## Point defects in crystals that contain carbon, with calculated distance to the site's neighbours, maximum atomic spin moment and change in volume per atom

Here you will find 11 point defects in crystals that contain carbon, each with its distance to the site's neighbours, maximum atomic spin moment and change in volume per atom. None of these values are measured. They come from PBEsol calculations run in VASP.

| crystal | crystal structure | defect | mean distance to neighbours (Å) | max. spin moment of an atom (μB) | change in volume (%) |
|---|---|---|---|---|---|
| CO2 | Ima2 | 6.25% P | 1.8771 | 0.41 | 5.1 |
| MnFeC2O6 | R-3 | B-doped, cell of 40 atoms | 1.3821 | 4.50 | -0.2 |
| TiWCN | P3m1 | 25% Zr | 2.2608 | 0.00 | 2.9 |
| NbSi2C3 | I-4m2 | V-doped, cell of 30 atoms | 1.9818 | 0.77 | -1.4 |
| Cs2PtC2 | P-3m1 | Rh-doped, cell of 30 atoms | 1.9621 | 0.54 | 0.5 |
| GeC3O8 | C2 | 6.25% N | 1.4541 | 0.50 | 0.0 |
| CaMgC2O6 | R-3 | Al-doped, cell of 40 atoms | 1.7366 | 0.24 | 1.9 |
| SnC | P6_3mc | 6.25% V, +0.8% biaxial strain in the (0001) plane | 2.0225 | 0.88 | -0.9 |
| FeCO3 | R-3c | 16.7% N | 1.3032 | 3.74 | -1.4 |
| Ga2Fe6C | P4/mmm | 12.5% Zn | 2.5936 | 2.25 | 0.0 |
| Na2PdC2 | P-3m1 | Co-doped, cell of 30 atoms | 1.8749 | 1.30 | -0.8 |

The maximum atomic spin moment ranges from 0.00 μB for TiWCN with 25% Zr to 4.50 μB for B-doped MnFeC2O6. Across the table, a larger maximum atomic spin moment tends to go with a smaller change in volume per atom. Compare B-doped MnFeC2O6 with V-doped NbSi2C3. Although B-doped MnFeC2O6 has the larger maximum atomic spin moment (4.50 μB, against 0.77 μB), its change in volume per atom of -0.2 % is larger than the -1.4 % of V-doped NbSi2C3. Ga2Fe6C with 12.5% Zn and SnC with 6.25% V also go against the tendency. The maximum atomic spin moment of Ga2Fe6C with 12.5% Zn is 2.25 μB and that of SnC with 6.25% V is 0.88 μB, while their changes in volume per atom are 0.0 % and -0.9 %, so the change in volume per atom of Ga2Fe6C with 12.5% Zn is larger. The 3 crystals that contain iron have a mean maximum atomic spin moment of 3.50 μB. The others have a mean of 0.58 μB.